We calculated the minimum direct gap, volume per atom and formation energy of 7 crystals that contain magnesium with rMS-RPBEl. The runs were done in VASP. The table below collects the results. Unlike the other columns, the mean atomic mass comes from the formula.

```
crystal     structure  minimum direct gap (eV)  volume per atom (Å³)  formation energy (eV/atom)  mean atomic mass (u)
MgHgS2           P3m1                      1.0                25.049                     −0.7313                 72.25
Mg2HfGeSe6         R3                      0.3                24.037                     −0.8086                 77.36
MgBi2O6          C2/m                      0.3                14.481                     −0.9136                 59.81
MgCdS2           P3m1                      2.4                24.788                     −0.9921                 50.21
MgZnS2           P3m1                      2.8                21.811                     −1.0467                 38.45
MgSb2O6          C2/m                      1.6                12.937                     −1.4509                 40.42
MgP2O6           C2/m                      5.6                11.898                     −2.0603                 20.25
```

In most cases, the crystals with a larger minimum direct gap have a lower mean atomic mass. The trend does not hold for MgHgS2 and MgBi2O6. MgHgS2 has a minimum direct gap of 1.0 eV, which is larger than the 0.3 eV of MgBi2O6. Its mean atomic mass of 72.25 u is still higher than the 59.81 u of MgBi2O6.